# Calculated minimum direct gap and effective electron mass for sheets that contain selenium

The table lists the minimum direct gap and effective electron mass of 8 sheets that contain selenium, calculated with LDA in SIESTA 5.4.2. The crystal structures were relaxed with PBE+D3(BJ) before these calculations.

| crystal | form | minimum direct gap (eV) | electron mass (mₑ) |
|---|---|---|---|
| MoSeS | single layer | 1.7 | 0.54 |
| Ga5InSe4S2 | 2 layers | 1.5 | 0.15 |
| GaIn3Se3S | 2 layers | 1.1 | 0.15 |
| In4TeSeS2 | 2 layers | 1.1 | 0.16 |
| Sb2Se3 | single layer | 0.9 | 0.14 |
| Hf2SeS3 | 2 layers | 0.7 | 0.38 |
| Bi2Se3 | 2 layers | 0.5 | 0.09 |
| Sb2Te2Se | 2 layers | 0.4 | 0.09 |

The minimum direct gap is largest for MoSeS, at 1.7 eV, and smallest for Sb2Te2Se, at 0.4 eV. There is a tendency for the effective electron mass to be larger when the minimum direct gap is larger. Ga5InSe4S2 and Hf2SeS3 run counter to this tendency. The minimum direct gap of Ga5InSe4S2 (1.5 eV) exceeds that of Hf2SeS3 (0.7 eV), whereas the effective electron mass of Ga5InSe4S2 (0.15 mₑ) is smaller than that of Hf2SeS3 (0.38 mₑ). The 5 crystals that contain sulfur have a mean minimum direct gap of 1.2 eV, the others a mean of 0.6 eV.